The table below collects the calculated ionisation energy, electron affinity and minimum direct gap of 12 films with (010) faces, obtained with LDA in GPAW. The crystal structures had been relaxed with PBE before these calculations.

| crystal | crystal structure | film | ionisation energy (eV) | electron affinity (eV) | minimum direct gap (eV) |
|---|---|---|---|---|---|
| Ge2N2O(010) | Cmc2_1 | 11.7 Å | 6.9 | 5.260 | 1.679 |
| Nb2Se3(010) | P2_1/m | 5.2 Å | 5.0 | 4.728 | 0.289 |
| Pb2O3(010) | P2_1/c | 5.8 Å | 5.9 | 4.662 | 1.203 |
| AlGa4P5(010) | Imm2 | 9.7 Å | 5.6 | 4.628 | 1.465 |
| Cd3TeSeS(010) | Cm | 8.8 Å | 5.9 | 4.592 | 1.281 |
| ZrO2(010) | – | 10 Å, O at the surface | 7.4 | 4.395 | 3.145 |
| ZnBe3O4(010) | Amm2 | 6.8 Å | 4.8 | 4.333 | 0.434 |
| ZnCdHgTe3(010) | Imm2 | 6.9 Å | 5.3 | 4.296 | 1.051 |
| AlH3(010) | Pnnm | 7.4 Å | 6.9 | 4.289 | 2.563 |
| Al4GaAsP4(010) | Cm | 3.9 Å | 6.0 | 3.987 | 2.140 |
| SiGe(010) | Amm2 | 13.9 Å, H-capped | 4.5 | 3.765 | 0.782 |
| ScAlGaN3(010) | Imm2 | 6.6 Å | 4.9 | 3.046 | 1.816 |

Where the ionisation energy is higher, the minimum direct gap is usually larger too. One exception is Pb2O3(010): its ionisation energy is higher than that of ScAlGaN3(010) (5.9 eV against 4.9 eV), yet its minimum direct gap, 1.203 eV, is smaller than that of ScAlGaN3(010), 1.816 eV.